### Films that contain silicon: work function and density of states near the Fermi level from calculations

The table below lists 8 films that contain silicon with their work function and density of states near the Fermi level. All of these values come from r2SCAN calculations run in GPAW 26.7.0. The geometry of each crystal comes from an earlier relaxation with PBEsol.

```
crystal            crystal structure                     film  work function (eV)  DOS within 0.2 eV of the Fermi level (states/eV per atom)
TiMoSi2Ge2(100)                   C2                    6.3 Å                4.39                                                       0.60
Ta2Co3Si4(111)                     –   9 Å, Ta at the surface                3.64                                                       0.43
ZrHfSi2(010)                  Pmc2_1                    5.2 Å                4.00                                                       0.92
TaVSi4(0001)                       –   8 Å, Ta at the surface                3.81                                                       0.68
Hf5Si2Ge3Te5(100)                  –  10 Å, Si at the surface                4.48                                                       0.29
TiSiGe(100)                     C2/m                    6.9 Å                4.20                                                       0.46
WSi2(001)                     I4/mmm                    3.9 Å                4.51                                                       1.03
TiSi(010)                          –   8 Å, Ti at the surface                3.55                                                       0.74
```

Sorting by density of states near the Fermi level tells you little about the work function. The two don't follow each other in any obvious way in this set. If you scan the density of states near the Fermi level column, the top value belongs to WSi2(001) with 1.03 states/eV per atom and the bottom value to Hf5Si2Ge3Te5(100) with 0.29 states/eV per atom. If we split the table, the 3 crystals that contain germanium average 0.45 states/eV per atom in density of states near the Fermi level, and the others average 0.76 states/eV per atom.